For 18 barium-doped crystals, the substitution energy, change in volume per atom and distance to the site's neighbours were calculated in UPET 0.3.1 at the PET-OMat-S level and are listed in the table.

```
crystal	crystal structure	defect	substitution energy (eV)	change in volume (%)	mean distance to neighbours (Å)
K4CdAs2	R-3m	Ba-doped, cell of 28 atoms	-0.85	-0.099	3.795
Na2Ge3P3	C2/m	Ba-doped, cell of 32 atoms	-1.04	2.407	3.497
LaPt5	P6/mmm	Ba-doped, cell of 36 atoms	1.79	0.742	3.433
LaCeRu4	F-43m	Ba-doped, cell of 24 atoms	2.58	2.175	3.309
Cs3La3Si2I4	Cc	Ba-doped, cell of 24 atoms	-0.14	3.354	3.289
Sr4Sn2BiSbP4	I4mm	Ba-doped, cell of 24 atoms	0.06	1.453	3.262
CeCo2Si2	I4/mmm	Ba-doped, cell of 25 atoms	2.73	3.397	3.177
LaB6	Pm-3m	Ba-doped, cell of 56 atoms	1.04	1.015	3.079
CsCdF3	R-3m	Ba-doped, +3% biaxial strain in the (111) plane, cell of 40 atoms	-2.36	-0.369	3.029
KNaTiF6	F-43m	Ba-doped, cell of 36 atoms	-1.73	0.408	2.890
KNbO3	Amm2	Ba-doped, cell of 30 atoms	-1.97	-1.494	2.860
K2TaNbO6	Fm-3m	Ba-doped, cell of 40 atoms	-2.18	0.993	2.850
CsO2	I4/mmm	Ba-doped, cell of 24 atoms	-2.50	-4.853	2.846
SrCaTi2O6	I-42m	Ba-doped, cell of 40 atoms	0.68	1.111	2.820
RbKH2	R-3m	Ba-doped, cell of 28 atoms	0.07	1.372	2.756
LaYO3	R32	Ba-doped, cell of 30 atoms	4.00	3.293	2.727
Y2O3	P-3m1	Ba-doped, cell of 45 atoms	4.27	3.270	2.667
MgO2	Pa-3	Ba-doped, cell of 48 atoms	1.72	4.842	2.571
```

There is a general tendency for the change in volume per atom to be larger in crystals where the substitution energy is higher. Ba-doped LaPt5 and Ba-doped Na2Ge3P3 break the pattern. Ba-doped LaPt5 has the higher substitution energy, 1.79 eV to −1.04 eV, but its change in volume per atom is smaller, 0.742 % to 2.407 %.

Ba-doped MgO2 has the largest change in volume per atom, at 4.842 %. Ba-doped CsO2 has the smallest, at −4.853 %. The mean change in volume per atom is −0.623 % for the 3 crystals that contain caesium and 1.659 % for all others. Energies of the neutral defects here are computed for atoms taken from or given to the pure elements.